### Electron affinity and band gap for a set of films with (010) faces

Below are the electron affinity and band gap for 10 films with (010) faces, calculated with r2SCAN as implemented in VASP 6.6.1. The crystal structures were relaxed beforehand with PBEsol.

| crystal | crystal structure | film | electron affinity (eV) | band gap (eV) |
|---|---|---|---|---|
| TaInO4(010) | P2/c | 5.8 Å | 3.995 | 3.5 |
| Al2B2PN3(010) | Cm | 5.4 Å | 2.779 | 2.3 |
| MgZn2Cd2Te5(010) | Imm2 | 6.7 Å | 3.549 | 1.8 |
| Al3Ga2AsP4(010) | Cm | 7.8 Å | 4.248 | 1.5 |
| TaVO5(010) | P2_1/m | 9.3 Å | 5.213 | 1.4 |
| Cd2SnO4(010) | Pbam | 14.9 Å | 5.080 | 1.0 |
| Al2GaSb3(010) | Imm2 | 19.6 Å | 4.043 | 0.9 |
| In3SbAsP(010) | Imm2 | 10.9 Å | 4.035 | 0.8 |
| K2PdO2(010) | Immm | 7.9 Å | 1.889 | 0.3 |
| NaCo2AgO4(010) | C2/m | 7.2 Å | 3.613 | 0.3 |

The electron affinity is largest for TaVO5(010), at 5.213 eV, and smallest for K2PdO2(010), at 1.889 eV. The band gap does not follow the electron affinity in any clear way in this set. TaInO4(010) and Al2GaSb3(010) are close in electron affinity (3.995 eV compared with 4.043 eV) while their band gap values, 3.5 eV and 0.9 eV, are well apart.